This memo covers 9 point defects in crystals that contain tungsten. For each one the table gives the defect formation energy, maximum shift of a host atom and outward shift of the neighbours, calculated with PET-OMat-S in UPET.

```
crystal	crystal structure	defect	defect formation energy (eV)	max. shift of a host atom (Å)	mean outward shift of neighbours (Å)
WMo3	P4/mmm	Mo-on-W antisite, cell of 32 atoms	0.0	0.002	-0.002
TaWN2	Pmm2	Ta-on-W antisite, cell of 32 atoms	-1.9	0.021	0.017
WSiGe	I4mm	Ge-on-Si antisite, cell of 27 atoms	0.6	0.025	0.021
TaW2C3	P-6m2	Ta-on-W antisite, cell of 24 atoms	-0.1	0.037	0.030
W2MoN3	P-6m2	Mo vacancy, cell of 23 atoms	-1.2	0.096	0.013
VW4Si7Ge3	Cm	W vacancy (site 3 of 4), cell of 29 atoms	3.3	0.161	-0.045
V6WN7	R-3	N vacancy (next to 6 V), cell of 27 atoms	1.0	0.170	-0.087
W4Si5Ge3	Amm2	Si vacancy (next to 1 Ge, 4 Si and 5 W), cell of 23 atoms	2.3	0.188	-0.018
WP2	C2/m	W vacancy, cell of 35 atoms	1.3	0.192	-0.045
```

No crystal in the table exceeds the W vacancy in WP2 in maximum shift of a host atom (0.192 Å), and none falls below the Mo-on-W antisite in WMo3 (0.002 Å). In general, a higher defect formation energy goes with a larger maximum shift of a host atom in this set, with some exceptions. One exception is the Mo-on-W antisite in WMo3: its defect formation energy is higher than that of the Mo vacancy in W2MoN3 (0.0 eV against -1.2 eV), yet its maximum shift of a host atom is smaller (0.002 Å against 0.096 Å). The W vacancy in VW4Si7Ge3 and the W vacancy in WP2 do not follow the tendency either. With 3.3 eV against 1.3 eV, the W vacancy in VW4Si7Ge3 has the higher defect formation energy, but its maximum shift of a host atom is smaller, at 0.161 Å compared with 0.192 Å for the W vacancy in WP2.

For the defects, which are neutral, the energies assume exchange of atoms with the pure elements.